For 7 films with (001) faces, the maximum atomic spin moment and density of states near the Fermi level were calculated with r2SCAN+rVV10 using the unnamed plane-wave code, and the results are given in the following table. Prior to these calculations, PBEsol had been used to relax the crystal structures.

| crystal | crystal structure | film | max. spin moment of an atom (μB) | DOS within 0.2 eV of the Fermi level (states/eV per atom) |
|---|---|---|---|---|
| LaMnSi2(001) | Cmcm | 10.0 Å | 3.17 | 0.4 |
| TiCr2S4(001) | C2/m | 15.8 Å | 2.70 | 0.6 |
| Ti2CrN3(001) | Immm | 13.1 Å | 2.13 | 0.3 |
| CoNiRu(001) | P2_1/m | 12.3 Å | 2.00 | 1.2 |
| Co2Cu(001) | P2/m | 18.2 Å | 1.97 | 0.7 |
| CoRu(001) | Cmcm | 11.7 Å | 1.86 | 1.3 |
| Co3B(001) | Pnma | 4.3 Å | 1.82 | 0.7 |

Of the crystals in the table, CoRu(001) had the highest density of states near the Fermi level, at 1.3 states/eV per atom, and Ti2CrN3(001) the lowest, at 0.3 states/eV per atom. On the whole, where the density of states near the Fermi level was higher, the maximum atomic spin moment was smaller. Compared with Co3B(001), CoNiRu(001) had a higher density of states near the Fermi level, 1.2 states/eV per atom against 0.7 states/eV per atom, and yet a larger maximum atomic spin moment, 2.00 μB against 1.82 μB, contrary to the tendency.